This entry collects band gaps for 7 crystals that contain tin. The values come from HSE03+SOC calculations carried out in the unnamed plane-wave code. The crystal structures were relaxed beforehand with r2SCAN. The mean atomic mass column is derived from the formula, not from the calculations.

| crystal | structure | mean atomic mass (u) | band gap (eV) |
|---|---|---|---|
| CuAuSn | I4/mmm | 126.41 | 0.000 |
| SnPbSe2 | R-3m | 120.96 | 0.163 |
| Cu2AuPdSn2 | P4/nmm | 111.32 | 0.000 |
| Cu2AuPdSn2 | I4mm | 111.32 | 0.000 |
| HfSn3O8 | C2/m | 55.22 | 3.525 |
| GeSn3O8 | C2/m | 46.40 | 2.622 |
| SiSn3O8 | C2/m | 42.68 | 3.000 |

The 3 crystals that contain oxygen have a mean band gap of 3.049 eV. For the remainder the mean is 0.041 eV. Where the band gap is larger, the mean atomic mass is usually lower, although the relation is not strict. SnPbSe2 does not follow this pattern: its band gap is larger than that of Cu2AuPdSn2 (P4/nmm) (0.163 eV against 0.000 eV), yet its mean atomic mass is higher (120.96 u against 111.32 u).